All 9 crystals that contain titanium in the table were run through VASP 6.6.1 with PBE to obtain their volume per atom and formation energy.

```
crystal	volume per atom (Å³)	formation energy (eV/atom)
TiTaSiC (P4/mmm)	13.947	-0.0799
Ba2HfTiO6 (Amm2)	14.260	-3.2378
ZrTi3O8 (C222)	12.422	-3.1483
TiCr3N (R-3m)	11.536	-0.2708
Ti2SnPb3O9 (P4mm)	14.474	-2.0148
La2TiRuO6 (R-3)	12.456	-2.7796
Zr2TiS6 (P-3m1)	18.566	-1.1503
MgTi2O5 (Cmcm)	11.648	-3.0268
KTiAsCl2 (P-6m2)	28.293	-1.2201
```

No clear relation between volume per atom and formation energy shows up in this table. A pair worth recording: TiCr3N and MgTi2O5, nearly matched in volume per atom (11.536 Å³, 11.648 Å³) but clearly apart in formation energy (−0.2708 eV/atom, −3.0268 eV/atom).